# Substitution energy, change in volume per atom and density of states near the Fermi level of point defects in crystals that contain carbon

This entry lists 12 point defects in crystals that contain carbon together with their substitution energy, change in volume per atom and density of states near the Fermi level, which I obtained from PBE calculations in VASP 6.6.1.

| crystal | crystal structure | defect | substitution energy (eV) | change in volume (%) | DOS within 0.4 eV of the Fermi level (states/eV per atom) |
|---|---|---|---|---|---|
| Ti3WC4 | R-3m | Mg-doped, cell of 32 atoms | 3.814 | 0.72 | 0.264 |
| HfTiCN | P4/mmm | Bi-doped, cell of 32 atoms | 7.848 | 3.85 | 0.277 |
| TaNbCN | R3m | Sb-doped, cell of 28 atoms | 5.709 | 2.20 | 0.312 |
| YB2C2 | P4/mbm | Sc-doped, cell of 40 atoms | 0.525 | −1.19 | 0.176 |
| Hf2CN | R-3m | O-doped, cell of 28 atoms | −1.508 | 0.18 | 0.233 |
| Si5Ge3C2 | R3m | Sb-doped, cell of 30 atoms | 1.363 | 2.02 | 0.183 |
| HfTa2AlC2 | P-6m2 | Sn-doped, cell of 36 atoms | 0.620 | 0.97 | 0.373 |
| HfTi2CN2 | I4/mmm | Pb-doped, cell of 30 atoms | 7.600 | 4.42 | 0.366 |
| Si4GeSnC4 | P3m1 | N-doped, cell of 30 atoms | 0.284 | −0.19 | 0.190 |
| LaC2 | I4/mmm | Ba-doped, cell of 24 atoms | 1.300 | 3.25 | 0.326 |
| Ca2Si3C | R32 | Cl-doped, cell of 24 atoms | −1.734 | 12.30 | 0.342 |
| Zr2Hf2CN3 | R3m | S-doped, cell of 32 atoms | 2.437 | 2.85 | 0.286 |

Of all entries, Cl-doped Ca2Si3C comes out with the largest change in volume per atom (12.30 %), while Sc-doped YB2C2 has the smallest (−1.19 %). On the whole, the density of states near the Fermi level is higher where the change in volume per atom is larger. Compare Bi-doped HfTiCN with Sn-doped HfTa2AlC2: the first has the larger change in volume per atom (3.85 % against 0.97 %) and still the lower density of states near the Fermi level (0.277 states/eV per atom against 0.373 states/eV per atom).

For the defect energies I assume neutral defects and atoms exchanged with the pure elements.